# Table of change in volume per atom and distance to the site's neighbours for point defects in crystals that contain silicon

This table holds calculated change in volume per atom and distance to the site's neighbours for 17 point defects in crystals that contain silicon. The method was PET-MAD-S 1.6, run in UPET 0.3.1.

| crystal | crystal structure | defect | change in volume (%) | mean distance to neighbours (Å) |
|---|---|---|---|---|
| Si3C | Imm2 | 3.33% B | −2.32 | 1.6752 |
| LuNbSi2O8 | I-4m2 | Ge-doped, cell of 48 atoms | 0.91 | 1.7393 |
| MoSi7C8 | R3m | 12.5% N | −1.04 | 1.8985 |
| SiC | P6_3mc | Al-doped, cell of 32 atoms | 1.03 | 1.9608 |
| Si5Ge2C3 | Cm | 20% Ga | 0.00 | 1.9836 |
| Si4Ge3Sn4C5 | Pm | B-doped, cell of 32 atoms | 0.99 | 2.1522 |
| Si4GeC3 | Amm2 | P-doped, cell of 32 atoms | −1.19 | 2.1716 |
| SiGe5Sn4 | R3m | 6.67% N | −3.38 | 2.1982 |
| Si4GeC2 | R3m | Sn-doped, cell of 42 atoms | 1.34 | 2.4492 |
| ThPd2Si2 | I4/mmm | Pt-doped, cell of 25 atoms | −0.05 | 2.4797 |
| Si2Ge5Sn3 | R3m | 20% As | 1.59 | 2.5156 |
| HfTi7Si8 | Pm | 12.5% Al | 1.56 | 2.6423 |
| Ta2Si | I4/mcm | 6.25% As | 0.18 | 2.6436 |
| Si3Ge3SnC | Pmm2 | Bi-doped, cell of 32 atoms | 0.86 | 2.6498 |
| Pt2SiGe | Pm | Al-doped, cell of 32 atoms | −0.44 | 2.6659 |
| ScCuSi | P-62m | In-doped, cell of 27 atoms | 2.43 | 2.7085 |
| HfTiSi2Ge2 | F222 | 25% W | −2.52 | 2.7176 |

In change in volume per atom, In-doped ScCuSi leads the table with 2.43 %. SiGe5Sn4 with 6.67% N comes last with −3.38 %. No clear trend links the change in volume per atom to the distance to the site's neighbours in these crystals. Compare In-doped ScCuSi and HfTiSi2Ge2 with 25% W. Their distance to the site's neighbours is close, at 2.7085 Å and 2.7176 Å. Their change in volume per atom is far apart, at 2.43 % and −2.52 %.